Distance to the site's neighbours, change in volume per atom and maximum gap near the Fermi level for a set of germanium-doped crystals that contain nitrogen

In this exercise we work with 9 germanium-doped crystals that contain nitrogen, whose distance to the site's neighbours, change in volume per atom and maximum gap near the Fermi level were computed at the r2SCAN level in VASP.

```
crystal    crystal structure                      defect  mean distance to neighbours (Å)  change in volume (%)  max. gap near the Fermi level (eV)
B2PN                     R3m  Ge-doped, cell of 52 atoms                           1.8456                  2.74                                0.39
AlGaIn2N4                I-4  Ge-doped, cell of 32 atoms                           1.8953                  0.49                                1.29
ScInN2                  P3m1  Ge-doped, cell of 36 atoms                           1.9018                 -0.48                                0.95
Hf3Si3N8                  C2  Ge-doped, cell of 28 atoms                           1.9405                  1.27                                2.24
SiN2                    Pa-3  Ge-doped, cell of 24 atoms                           1.9699                  2.02                                4.90
B6P5N                     Cm  Ge-doped, cell of 48 atoms                           2.0183                  2.44                                1.25
Sc3AlN4                 R-3m  Ge-doped, cell of 32 atoms                           2.1063                  0.12                                0.66
Ga3PN2                    R3  Ge-doped, cell of 24 atoms                           2.1994                  0.97                                0.22
Sn3N4                 P6_3/m  Ge-doped, cell of 28 atoms                           2.3929                  5.21                                0.32
```

Reading down the column, Ge-doped Sn3N4 has the largest change in volume per atom, 5.21 %, and Ge-doped ScInN2 the smallest, -0.48 %. If the crystals are sorted by change in volume per atom, the distance to the site's neighbours column does not follow in any clear way.